For 9 crystals of space group C2/c, the table gives band gaps. The values come from LDA calculations run in Quantum ESPRESSO 7.5. The calculations start from structures already relaxed with r2SCAN. Mean atomic masses come straight from the formulas, not from the calculations.

```
crystal    mean atomic mass (u)  band gap (eV)
Pb3TeSe2                  151.2          0.388
Hf2N2O                     80.2          2.057
YTaS4                      66.3          0.462
InCuO                      64.8          0.000
NaNbO3                     32.8          3.700
NaLiNb2O6                  31.2          3.752
LiNbO3                     29.6          3.605
Al2Ge2O7                   28.3          3.588
LiInSi2O6                  27.4          3.757
```

LiInSi2O6 and InCuO mark the two ends of the range in band gap, with 3.757 eV and 0.000 eV. Crystals with a higher mean atomic mass mostly have a smaller band gap. Hf2N2O and InCuO go against this: Hf2N2O has the higher mean atomic mass of the two (80.2 u against 64.8 u), yet its band gap is larger, 2.057 eV against 0.000 eV. Another case runs against the tendency. The mean atomic mass of NaNbO3 (32.8 u) is higher than that of Al2Ge2O7 (28.3 u), whereas the band gap of NaNbO3 (3.700 eV) is larger than the band gap of Al2Ge2O7 (3.588 eV). The mean band gap is 3.705 eV among the 3 crystals that contain lithium and 1.699 eV among the others.